Computed values of shear modulus and effective hole mass for crystals that contain cadmium

Listed below are the shear modulus and effective hole mass of 11 crystals that contain cadmium. None of the values is taken from experiment: each was calculated with PBEsol, with the unnamed plane-wave code used for the runs.

| crystal | shear modulus (GPa) | hole mass (mₑ) |
|---|---|---|
| CdSnO3 (R3c) | 72.11 | 2.07 |
| Ta2Zn3CdN6 (C2) | 39.11 | 1.23 |
| AlCdNO (Pmc2_1) | 52.05 | 1.05 |
| Mg2Cd2TeS3 (Pm) | 15.48 | 0.45 |
| MgZn3Cd2O6 (P31m) | 30.59 | 0.40 |
| CdCu2SiSe2S2 (Fmm2) | 27.69 | 0.39 |
| ZnCd5SeS5 (P31m) | 18.85 | 0.32 |
| Cd6SeS5 (P31m) | 16.90 | 0.29 |
| CdS (zinc blende) | 17.63 | 0.27 |
| Zn2Cd4Te5S (P1) | 17.41 | 0.16 |
| Mg2Cd2HgTe5 (R3m) | 12.97 | 0.16 |

If the crystals are compared pairwise, the one with the higher shear modulus mostly also has the larger effective hole mass. The trend does not hold for ZnCd5SeS5 and Mg2Cd2TeS3: although ZnCd5SeS5 has the higher shear modulus of the two (18.85 GPa against 15.48 GPa), its effective hole mass of 0.32 mₑ is smaller than the 0.45 mₑ of Mg2Cd2TeS3.